# Calculated maximum zone-centre phonon frequency without LO shift and mean nearest-neighbour distance of crystals of space group Fd-3m

Calculated values of maximum zone-centre phonon frequency without LO shift and mean nearest-neighbour distance are given below for 6 crystals of space group Fd-3m. All were obtained with PBEsol in CP2K 2026.2.

<table>
<tr><th>crystal</th><th>max. phonon at Γ, no LO shift (cm⁻¹)</th><th>mean nearest-neighbour distance (Å)</th></tr>
<tr><td>LiPb</td><td>208</td><td>3.2242</td></tr>
<tr><td>CsSbP2</td><td>344</td><td>3.0689</td></tr>
<tr><td>RbSbP2</td><td>344</td><td>3.0676</td></tr>
<tr><td>KSbP2</td><td>345</td><td>3.0659</td></tr>
<tr><td>LiGa</td><td>367</td><td>2.6685</td></tr>
<tr><td>Sc2Ti2O7</td><td>824</td><td>1.9808</td></tr>
</table>

A larger mean nearest-neighbour distance mostly goes with a lower maximum zone-centre phonon frequency without LO shift. Values of the maximum zone-centre phonon frequency without LO shift range from 208 cm⁻¹ for LiPb to 824 cm⁻¹ for Sc2Ti2O7.